For 13 point defects in crystals that contain tin I have computed the change in volume per atom and distance to the site's neighbours with PBE, using VASP. The results are collected in the table below.

```
crystal      crystal structure                                            defect  change in volume (%)  mean distance to neighbours (Å)
Si7Sn                      R3m  14.3% Co, +1% biaxial strain in the (0001) plane                −11.78                             2.37
ZnSnTe2                     Pm                                            25% Ag                 −5.49                             3.36
Ca2Sn                     Pnma                         Y-doped, cell of 24 atoms                 −1.17                             3.12
Si3Ge2Sn2C3               P3m1                        As-doped, cell of 30 atoms                 −0.87                             2.10
HfGeSn2N4                   Cm                        Al-doped, cell of 32 atoms                 −0.66                             1.91
SiGe5Sn2                  P3m1                                             5% Ga                 −0.28                             2.55
Si4Ge7Sn                    Cm                                             25% P                  0.17                             2.43
Cd4SiSnO8                F-43m                                            25% In                  1.03                             2.29
Zn3Sn2PbP6               P-4m2                        Se-doped, cell of 24 atoms                  2.45                             2.65
CaLa2SnO6                  R-3                        Bi-doped, cell of 40 atoms                  2.75                             2.23
Cd2SnO4                   Imma                         P-doped, cell of 28 atoms                  3.41                             2.48
Si6SnC                   P-42m                                          16.7% In                  7.39                             2.59
TiSnPb2O6                 I4mm                                           16.7% F                  9.31                             2.26
```

Of the crystals in the table, ZnSnTe2 with 25% Ag has the largest distance to the site's neighbours, 3.36 Å, and Al-doped HfGeSn2N4 the smallest, 1.91 Å. For these crystals, change in volume per atom and distance to the site's neighbours seem to vary independently of one another. If I take only the 4 crystals that contain germanium, the mean distance to the site's neighbours comes to 2.25 Å. The remaining crystals give a mean of 2.59 Å.